The table below lists 12 films with (11-20) faces with their surface energy and ionisation energy. All of these values come from r2SCAN calculations run in VASP.

```
crystal             crystal structure    film  surface energy (J/m²)  ionisation energy (eV)
ScInN2(11-20)                    R-3m  11.5 Å                  2.299                    4.21
SiC2(11-20)                      P3m1   5.9 Å                  1.605                    5.19
ScInO3(11-20)                    P3m1   8.4 Å                  1.410                    6.09
Li2TaNbO6(11-20)                  R-3  10.3 Å                  1.170                    7.31
Al3GaInP5(11-20)                  R3m   3.9 Å                  0.723                    6.10
Al2In3As3P2(11-20)                R3m   8.3 Å                  0.697                    5.51
Al4Sb3As(11-20)                   R3m   6.4 Å                  0.687                    5.27
Al2SbAs(11-20)                   P3m1  12.5 Å                  0.578                    5.13
AlInBiAs(11-20)                   R3m  15.6 Å                  0.497                    4.74
PbTe(11-20)                 NiAs type  11.2 Å                  0.375                    4.46
KIO3(11-20)                       R3m   6.2 Å                  0.194                    6.48
GaInAsN(11-20)                    R3m   3.6 Å                 -0.011                    5.46
```

The surface energy spans from -0.011 J/m² for GaInAsN(11-20) up to 2.299 J/m² for ScInN2(11-20). In this table there is no clear connection between the surface energy and the ionisation energy. Averaged over the 5 crystals that contain arsenic, the surface energy is 0.490 J/m². Over the remaining crystals it is 1.111 J/m².